**Calculated maximum gap near the Fermi level and maximum atomic spin moment for point defects in crystals that contain strontium**

The table below lists the maximum gap near the Fermi level and maximum atomic spin moment of 6 point defects in crystals that contain strontium. All values were calculated with PBEsol in ABINIT.

| crystal | crystal structure | defect | max. gap near the Fermi level (eV) | max. spin moment of an atom (μB) |
|---|---|---|---|---|
| SrLiTiH6 | F-43m | Sn-doped, cell of 36 atoms | 1.18 | 0.812 |
| Sr2CN2Cl2 | C2/m | 25% S | 1.98 | 0.308 |
| SrCrO4 | P2_1/c | Y-doped, cell of 24 atoms | 2.57 | 0.459 |
| Sr2HfTiO6 | I4/m | Hf vacancy, cell of 39 atoms | 2.68 | 0.336 |
| BaSr3F8 | C2/m | 16.7% Sc | 6.46 | 0.626 |
| SrF2 | fluorite | F interstitial, cell of 25 atoms | 6.77 | 0.380 |

In this table, there is no clear relation between the maximum gap near the Fermi level and the maximum atomic spin moment. The largest maximum atomic spin moment is found for Sn-doped SrLiTiH6 and the smallest for Sr2CN2Cl2 with 25% S, with values of 0.812 μB and 0.308 μB.